# Films with (11-20) faces: calculated minimum direct gap, ionisation energy and electron affinity

Listed below are 9 films with (11-20) faces with their minimum direct gap, ionisation energy and electron affinity, all calculated with HSE06 using VASP 6.6.1. All crystal structures had previously been relaxed using PBEsol.

| crystal | crystal structure | film | minimum direct gap (eV) | ionisation energy (eV) | electron affinity (eV) |
|---|---|---|---|---|---|
| AlGaO3(11-20) | R3c | 9.8 Å | 3.937 | 8.23 | 4.3 |
| MgSnO3(11-20) | R-3 | 5.3 Å | 3.597 | 7.99 | 4.4 |
| MgCdSe2(11-20) | R3m | 6.4 Å | 2.951 | 6.42 | 3.5 |
| GaAlAs2(11-20) | P3m1 | 8.0 Å | 2.346 | 5.78 | 3.7 |
| Al2GaSbAs2(11-20) | P3m1 | 4.1 Å | 2.453 | 5.76 | 3.4 |
| AlGaSbP(11-20) | P3m1 | 8.2 Å | 1.933 | 5.44 | 3.6 |
| Ge(11-20) | P6_3/mmc | 8.0 Å, H-capped | 2.371 | 5.05 | 3.0 |
| TiSiC2(11-20) | P3m1 | 8.1 Å | 1.899 | 4.73 | 2.9 |
| LiNbS2(11-20) | P6_3/mmc | 8.3 Å | 0.681 | 4.42 | 3.8 |

In general, the ionisation energy is higher where the minimum direct gap is larger. The tendency does not hold for Al2GaSbAs2(11-20) and GaAlAs2(11-20). Although Al2GaSbAs2(11-20) has a larger minimum direct gap, 2.453 eV against 2.346 eV, its ionisation energy of 5.76 eV is lower than the 5.78 eV of GaAlAs2(11-20). AlGaO3(11-20) has the highest ionisation energy in the set, 8.23 eV, while LiNbS2(11-20) has the lowest ionisation energy, 4.42 eV.